# Calculated minimum direct gap, mean nearest-neighbour distance and density of crystals of space group Pnnm

This table collects PBE results for the minimum direct gap, mean nearest-neighbour distance and density of 11 crystals of space group Pnnm. I performed the calculations with Quantum ESPRESSO. Unlike the other columns, the mean atomic mass requires no calculation and is derived from the formula alone.

| crystal | minimum direct gap (eV) | mean nearest-neighbour distance (Å) | mean atomic mass (u) | density (g/cm³) |
|---|---|---|---|---|
| AlH3 | 3.31 | 1.7164 | 7.5 | 1.3 |
| AlHO2 | 5.87 | 1.3928 | 15.0 | 3.5 |
| Al2O3 | 3.39 | 1.7391 | 20.4 | 2.4 |
| CaCl2 | 5.34 | 2.7568 | 37.0 | 2.1 |
| GaInCu2O4 | 0.51 | 1.9161 | 47.0 | 6.1 |
| RuP2 | 0.95 | 2.2866 | 54.3 | 6.1 |
| La4S3N2 | 1.71 | 2.5771 | 75.5 | 5.2 |
| PtO2 | 0.82 | 2.0293 | 75.7 | 11.4 |
| RuAs2 | 0.78 | 2.4675 | 83.6 | 8.1 |
| OsP2 | 1.06 | 2.2915 | 84.1 | 9.3 |
| OsSb2 | 0.75 | 2.6554 | 144.6 | 10.9 |

Crystals with a larger minimum direct gap tend to have a lower density. An exception is found for AlHO2 and AlH3: the minimum direct gap of AlHO2 is larger (5.87 eV against 3.31 eV), yet its density is higher (3.5 g/cm³ against 1.3 g/cm³).

The mean minimum direct gap is 4.19 eV for the 3 crystals that contain aluminium and 1.49 eV for those that do not. At the upper end of the minimum direct gap values lies AlHO2 with 5.87 eV. At the lower end lies GaInCu2O4 with 0.51 eV.